The following values of work function and density of states near the Fermi level were obtained from LDA calculations in SIESTA for 13 sheets that contain tantalum. The structures entering these calculations were taken from an earlier relaxation with PBE+D3(BJ).

| crystal | form | work function (eV) | DOS within 0.2 eV of the Fermi level (states/eV per atom) |
|---|---|---|---|
| TaSe2 | 5 layers | 5.051 | 0.589 |
| TaGaTe4 | single layer | 5.053 | 0.398 |
| TaTe2 | single layer | 5.138 | 0.992 |
| HfTaSe2S2 | single layer | 5.228 | 0.367 |
| Ta3VSe8 | 2 layers | 5.266 | 0.408 |
| ZrHfTaSe6 | 2 layers | 5.298 | 0.330 |
| Hf3TaSe8 | 2 layers | 5.376 | 0.295 |
| Ta2PdSe3S3 | single layer | 5.512 | 0.148 |
| Ta2PdS6 | 2 layers | 5.679 | 0.157 |
| TaSnSe4 | 2 layers | 5.702 | 0.410 |
| Ta2PdSe2S4 | 2 layers | 5.708 | 0.161 |
| Ta2Se3S | 2 layers | 5.888 | 0.766 |
| TaMoS4 | 2 layers | 6.101 | 0.453 |

There is no clear tendency linking the work function to the density of states near the Fermi level here.